The table lists formation energy and transverse speed of sound for 10 crystals of space group C222. All values were calculated with PBE in VASP.

\begin{tabular}{lrr}
\hline
crystal & formation energy (eV/atom) & transverse speed of sound (km/s) \\
\hline
AlGa4InAs6 & -0.34 & 2.8 \\
In6AsP5 & -0.23 & 2.5 \\
ZrHf3O8 & -3.54 & 2.5 \\
Ta2NbSi6 & -0.50 & 4.2 \\
Zn6Te4SeS & -0.53 & 2.1 \\
Al4Ga2SbAs4P & -0.39 & 3.1 \\
HfGe2SnO8 & -2.01 & 3.1 \\
ZrHfGe2O8 & -2.47 & 3.1 \\
ZrTa2Si6 & -0.50 & 4.2 \\
TiTa2Si6 & -0.52 & 4.3 \\
\hline
\end{tabular}

No consistent trend links the transverse speed of sound to the formation energy across these crystals. Averaged over the 3 crystals that contain silicon, the transverse speed of sound is 4.2 km/s. Over the remaining crystals it is 2.7 km/s.